Consider the 11 point defects in crystals that contain copper in the table below, whose change in volume per atom and density of states near the Fermi level have been obtained from LDA calculations run in GPAW.

| crystal | crystal structure | defect | change in volume (%) | DOS within 0.4 eV of the Fermi level (states/eV per atom) |
|---|---|---|---|---|
| AlCu | C2/m | 20% Ga | 0.20 | 0.21 |
| Cu2AuBi3 | P-3m1 | 25% Li | 0.75 | 0.43 |
| Ga4CuRu | Pmmm | Ir-doped, cell of 24 atoms | -0.03 | 0.36 |
| Cu2TeSe | P3m1 | 16.7% Cl | 1.86 | 0.40 |
| Al4CuRu | P4/mmm | 12.5% Zn | -0.69 | 0.35 |
| Al2Cu | I4/mcm | 25% Pt | 3.12 | 0.33 |
| Cu | fcc | 12.5% V | 4.24 | 0.67 |
| CuS2 | Pa-3 | Br-doped, cell of 24 atoms | 1.89 | 0.47 |
| Ga2Cu | P4/mmm | Fe-doped, cell of 24 atoms | -1.03 | 0.31 |
| YCu4Pt | F-43m | Ag-doped, cell of 24 atoms | 1.84 | 0.48 |
| NaCu4S4 | P-3m1 | 25% Cl | 8.15 | 0.63 |

The change in volume per atom is largest for NaCu4S4 with 25% Cl, at 8.15 %, and smallest for Fe-doped Ga2Cu, at -1.03 %. As a rule, though not without exceptions, a larger change in volume per atom goes together with a higher density of states near the Fermi level in this table. Al2Cu with 25% Pt and Cu2AuBi3 with 25% Li go against this tendency. Al2Cu with 25% Pt has the larger change in volume per atom (3.12 % against 0.75 %), yet its density of states near the Fermi level is lower: 0.33 states/eV per atom against 0.43 states/eV per atom.